Calculated band gaps of crystals of space group P3m1

The table below lists the band gaps of 8 crystals of space group P3m1, calculated with revPBE in GPAW. All structures used here had first been relaxed with PBE+D3(BJ). The mean atomic mass follows from the formula, so it is not a calculated result. The calculations say nothing about whether all of these crystals can be made. A number of them are known only in theory.

| crystal | band gap (eV) | mean atomic mass (u) |
|---|---|---|
| VSn2Se3S3 | 0.0 | 69.05 |
| ReMoTeS3 | 0.0 | 84.32 |
| WMoTeS3 | 0.2 | 83.93 |
| TiSn2Se3S3 | 0.2 | 68.71 |
| GeSn2Se3S3 | 0.3 | 71.46 |
| W2TeS3 | 0.5 | 98.58 |
| ZrSn2Se3S3 | 0.5 | 73.53 |
| HfSn2Se3S3 | 0.6 | 83.22 |

- For TiSn2Se3S3 0.2 eV, ZrSn2Se3S3 0.5 eV, HfSn2Se3S3 0.6 eV, where a single element moves down its group, the band gap rises from each crystal to the next.
- For the crystals listed, the mean atomic mass and the band gap appear to be unrelated in any clear way.
- With mean atomic masses of 84.32 u and 83.22 u, ReMoTeS3 and HfSn2Se3S3 are almost alike in this respect, yet their band gaps of 0.0 eV and 0.6 eV are clearly apart.